Using SevenNet 0.13.0 and SevenNet-l3i5, we determined the mean nearest-neighbour distance, lattice parameter b and lattice parameter c of 13 crystals of space group Pbam that contain oxygen. The table summarizes these results. The column for mean atomic mass followed from the composition alone and did not depend on the calculations.

| crystal | mean nearest-neighbour distance (Å) | b (Å) | mean atomic mass (u) | c (Å) |
|---|---|---|---|---|
| Ta2O5 | 1.87 | 11.9835 | 63.13 | 3.629 |
| BaTa2O6 | 2.03 | 10.6259 | 66.14 | 3.951 |
| HfCd2O4 | 2.15 | 10.3985 | 66.76 | 3.232 |
| Sr2ZrO4 | 2.25 | 10.3315 | 47.21 | 3.421 |
| Sr2HfO4 | 2.22 | 10.3148 | 59.68 | 3.375 |
| TiCd2O4 | 2.08 | 10.1502 | 48.10 | 3.094 |
| Pb3O4 | 2.26 | 10.1366 | 97.94 | 3.498 |
| Cd2SnO4 | 2.16 | 10.1205 | 58.22 | 3.248 |
| Mg2SnO4 | 2.06 | 9.9557 | 33.05 | 3.112 |
| Zn2SnO4 | 1.98 | 9.7509 | 44.78 | 3.306 |
| Cd2SiO4 | 1.97 | 9.7198 | 45.27 | 2.958 |
| Zn2SiO4 | 1.87 | 9.4479 | 31.83 | 2.819 |
| Mg2SiO4 | 1.89 | 8.8584 | 20.10 | 2.840 |

Among these crystals, the lattice parameter b was largest for Ta2O5, with 11.9835 Å, and smallest for Mg2SiO4, with 8.8584 Å. The data showed a general tendency for the mean atomic mass to be higher where the lattice parameter b was larger. Against this tendency, the lattice parameter b of Ta2O5 (11.9835 Å) exceeded that of Pb3O4 (10.1366 Å), while the mean atomic mass of Ta2O5, at 63.13 u, was lower than that of Pb3O4, at 97.94 u.